The table below has 11 crystals of space group R-3c that contain oxygen in it. The columns are volume per atom, lattice parameter c and formation energy. None of it is measured. It all comes from MACE-MPA-0+D3(BJ) runs in MACE.

```
crystal  volume per atom (Å³)    c (Å)  formation energy (eV/atom)
Lu2O3                    13.3  14.7807                       -3.92
GaInO3                   11.0  13.2776                       -1.85
ZnCO3                     9.7  15.2303                       -1.61
LiTaO3                   10.7  13.7173                       -2.91
Sc2O3                    11.7  14.2718                       -3.75
Y2O3                     14.7  15.1478                       -3.75
AlGaO3                    9.3  13.0848                       -2.58
LaGaO3                   11.9  13.3445                       -2.95
Al2O3                     8.6  13.0281                       -3.26
KBiO3                    15.3  14.5809                       -1.35
K6Br4O                   32.3  15.8078                       -1.80
```

Now compare the volume per atom with the lattice parameter c. A larger volume per atom mostly comes with a larger lattice parameter c. But look at LaGaO3 and ZnCO3. LaGaO3 has the larger volume per atom, 11.9 Å³ against 9.7 Å³. Yet its lattice parameter c is smaller: 13.3445 Å against 15.2303 Å.

The lattice parameter c runs from 13.0281 Å for Al2O3 up to 15.8078 Å for K6Br4O. Now group them. Crystals that contain gallium: 3 of them, mean lattice parameter c 13.2356 Å. All the others: mean lattice parameter c 14.5706 Å.